**Calculated work function and density of states near the Fermi level of films with (100) faces that contain molybdenum**

Each row of the table belongs to one of 15 films with (100) faces that contain molybdenum and gives work function and density of states near the Fermi level, calculated with PBE in SIESTA. All structures come from an earlier relaxation with PBEsol, a different method.

```
crystal          crystal structure    film  work function (eV)  DOS within 0.2 eV of the Fermi level (states/eV per atom)
MoSiGe(100)                   Pnma   9.3 Å                4.75                                                      0.517
MoGe2(100)                    Pnma   6.3 Å                4.58                                                      0.623
MoP2(100)                     C2/m   3.7 Å                4.56                                                      0.563
NiPtMo(100)                   Imm2   6.7 Å                4.43                                                      1.103
WMoSi4(100)                   C2/m   8.1 Å                4.41                                                      0.527
RuMoGe2(100)                  P2_1  14.7 Å                4.37                                                      0.729
TaMoSi2Ge2(100)               C2/m   4.1 Å                4.33                                                      0.789
MoO2(100)                   rutile   4.6 Å                4.21                                                      0.722
Ta2Mo2CN(100)                I-4m2   4.3 Å                3.66                                                      0.717
FeMoSi2(100)                  P2_1   9.3 Å                3.65                                                      0.797
TaWMo(100)                    I4mm   6.4 Å                3.64                                                      0.794
WMo3N2(100)                   Imm2   6.3 Å                3.63                                                      0.653
WMo(100)                      Cmmm  11.0 Å                3.40                                                      0.867
NbWMo(100)                    Fmm2   6.3 Å                3.39                                                      1.370
TiMo5(100)                    P2/m  10.9 Å                3.32                                                      0.873
```

MoSiGe(100) shows the largest work function here (4.75 eV), TiMo5(100) the smallest (3.32 eV). Crystals with a larger work function mostly have a lower density of states near the Fermi level, though not without exceptions. Compare NiPtMo(100) with WMo3N2(100): NiPtMo(100) has the larger work function, 4.43 eV against 3.63 eV, and still its density of states near the Fermi level (1.103 states/eV per atom) is higher than that of WMo3N2(100) (0.653 states/eV per atom). A clear contrast appears between WMo(100) and NbWMo(100): nearly equal in work function (3.40 eV, 3.39 eV), they differ in density of states near the Fermi level (0.867 states/eV per atom, 1.370 states/eV per atom).